**Maximum zone-centre phonon frequency without LO shift and minimum direct gap for a set of crystals that contain zinc**

This section reports the maximum zone-centre phonon frequency without LO shift and minimum direct gap of 9 crystals that contain zinc. The values were computed at the PBE+D3(BJ) level using GPAW 26.7.0.

| crystal | structure | max. phonon at Γ, no LO shift (cm⁻¹) | minimum direct gap (eV) |
|---|---|---|---|
| Zn2PI | P3m1 | 353 | 0.820 |
| ZnCdAsI | P3m1 | 249 | 0.224 |
| Zn2TeSe | P3m1 | 215 | 0.566 |
| Zn2PI | R3m | 353 | 0.862 |
| ZnSe | P6_222 | 240 | 0.766 |
| ZnCdCl4 | C2/m | 241 | 3.857 |
| ZnCd2Br6 | P-3m1 | 195 | 2.811 |
| ZnTe | P6_222 | 206 | 0.585 |
| ZnTe | zinc blende | 185 | 1.331 |

ZnSe and ZnCdCl4 have nearly the same maximum zone-centre phonon frequency without LO shift, at 240 cm⁻¹ and 241 cm⁻¹. Their minimum direct gaps, however, differ clearly: 0.766 eV and 3.857 eV. There is no discernible relation between the maximum zone-centre phonon frequency without LO shift and the minimum direct gap in these data. Among the 3 entries that contain iodine, the mean maximum zone-centre phonon frequency without LO shift is 318 cm⁻¹. Among the other entries, it is 214 cm⁻¹.